## Crystals that contain niobium: formation energy and volume per atom

We look at 12 crystals that contain niobium. The table gives their formation energy and volume per atom. The values were calculated in VASP with PBE. The mean atomic mass needs no calculation of the crystal. The formula is enough.

| crystal | formation energy (eV/atom) | mean atomic mass (u) | volume per atom (Å³) |
|---|---|---|---|
| NbRh (P4/mmm) | -0.4280 | 98 | 15.84 |
| Nb5MoP3C3 (P3m1) | -0.5417 | 57 | 13.47 |
| TaNb4C5 (R-3m) | -0.6262 | 61 | 11.26 |
| Hf3Ta2NbC6 (C2/m) | -0.8622 | 89 | 11.82 |
| Zr3HfNb2C3N3 (P31m) | -1.1207 | 60 | 11.95 |
| Ti5NbC3N3 (P3m1) | -1.2642 | 34 | 10.09 |
| Zr3Hf2NbN6 (P3m1) | -1.6120 | 67 | 11.73 |
| Ti6NbN7 (R-3m) | -1.6342 | 34 | 9.77 |
| KNbZnWO6 (F-43m) | -1.9882 | 48 | 12.58 |
| KMgNbWO6 (F-43m) | -2.1697 | 44 | 12.60 |
| NaNbO3 (cubic perovskite) | -2.5253 | 33 | 12.55 |
| TaNb2VO8 (P2/m) | -2.5366 | 45 | 11.60 |

The formation energy ranges from -2.5366 eV/atom for TaNb2VO8 to -0.4280 eV/atom for NbRh. Sort the crystals by formation energy. The mean atomic mass then mostly grows as well. So a higher formation energy tends to mean a higher mean atomic mass. The trend has exceptions. One is Nb5MoP3C3. Its formation energy is -0.5417 eV/atom, above the -1.6120 eV/atom of Zr3Hf2NbN6. But its mean atomic mass, 57 u, is lower than the 67 u of Zr3Hf2NbN6. Another exception is Ti5NbC3N3 compared with KNbZnWO6. Its formation energy is higher: -1.2642 eV/atom, while KNbZnWO6 has -1.9882 eV/atom. Still, its mean atomic mass of 34 u is lower than the 48 u of KNbZnWO6. Zr3Hf2NbN6 and Ti6NbN7 are almost alike in formation energy, with -1.6120 eV/atom and -1.6342 eV/atom. In mean atomic mass they are clearly apart, with 67 u and 34 u. On average, the formation energy is -2.3049 eV/atom for the crystals that contain oxygen, of which there are 4. It is -1.0111 eV/atom for the rest. Whether all of these crystals can be made is not shown by calculations of this kind. Some exist only on paper.